The 12 crystals of three elements considered here were each calculated with MACE-MPA-0, using MACE, and their elastic constant C33 and minimum optical phonon frequency are collected in the table.

```
crystal	C33 (GPa)	min. optical phonon at Γ (cm⁻¹)
Sr3SO2 (P-3m1)	116.40	75.43
ZrVAl6 (P4/mmm)	173.83	129.48
ZrSi4C5 (R3m)	417.13	51.13
Al5As4P (R3m)	153.79	54.21
YAgO2 (P-6m2)	231.28	63.67
SiSn2Pb7 (R3m)	42.44	13.08
Sc2GaCo (P4/mmm)	118.85	115.77
Sc3Mn3Sn2 (P-6m2)	89.32	46.06
Zr3RuN4 (I4/mmm)	389.68	-82.95
NbSiO4 (I4_1md)	508.97	30.91
Hf5CO4 (R-3m)	317.02	52.97
Ge5SnN8 (R-3m)	388.40	124.89
```

For the crystals listed, elastic constant C33 and minimum optical phonon frequency appear to be unrelated, at least in any clear way. Among the crystals in the table, NbSiO4 has the highest elastic constant C33, at 508.97 GPa, and SiSn2Pb7 has the lowest elastic constant C33, at 42.44 GPa. Where a phonon frequency in the table is listed as negative, it stands for an imaginary frequency, and the structure is accordingly not stable in this form.